The following table collects calculated minimum direct gaps for 18 crystals that contain magnesium. We obtain them with WC in Quantum ESPRESSO 7.5. The crystal structures come from an earlier relaxation with r2SCAN. The formula alone fixes the mean atomic mass, so this column does not depend on the calculations.

```
crystal             mean atomic mass (u)  minimum direct gap (eV)
MgO (rock salt)                    20.15                    4.759
Mg4SiGeO8 (P3m1)                   23.28                    3.990
MgS (wurtzite)                     28.18                    3.311
Mg4ZrSnO8 (P2/m)                   31.08                    3.524
Mg3WO6 (R-3)                       35.27                    3.389
Mg4CdS5 (R3m)                      36.99                    2.177
MgZn5O6 (C222)                     37.27                    0.984
LaMgScO4 (I4mm)                    38.88                    2.837
Mg4Cd3O7 (Imm2)                    39.03                    1.131
Mg5HgS6 (P3m1)                     42.87                    1.282
LaYMgO4 (I4mm)                     45.16                    2.769
Ba2MgMoO6 (Fm-3m)                  49.09                    2.191
MgCdS2 (P3m1)                      50.21                    1.790
MgCd2S3 (P6_3mc)                   57.55                    1.460
Mg2Cd4Se3S3 (P3m1)                 69.28                    0.878
MgCd4Se5 (I-4m2)                   86.88                    0.764
Mg2Cd2Te3Se (Cm)                   91.90                    1.128
MgZn2CdTe4 (Cm)                    97.23                    1.123
```

The minimum direct gap ranges from 0.764 eV for MgCd4Se5 to 4.759 eV for MgO. The mean atomic mass and the minimum direct gap tend to move in opposite directions: a higher mean atomic mass usually comes with a smaller minimum direct gap. MgCdS2 runs against this tendency: its mean atomic mass is higher than that of MgZn5O6 (50.21 u against 37.27 u), yet its minimum direct gap is larger (1.790 eV against 0.984 eV). On average, the minimum direct gap is 1.306 eV for the 8 crystals that contain cadmium and 2.904 eV for the rest. With 38.88 u and 39.03 u, LaMgScO4 and Mg4Cd3O7 almost match in mean atomic mass, yet they reach a minimum direct gap of 2.837 eV and 1.131 eV.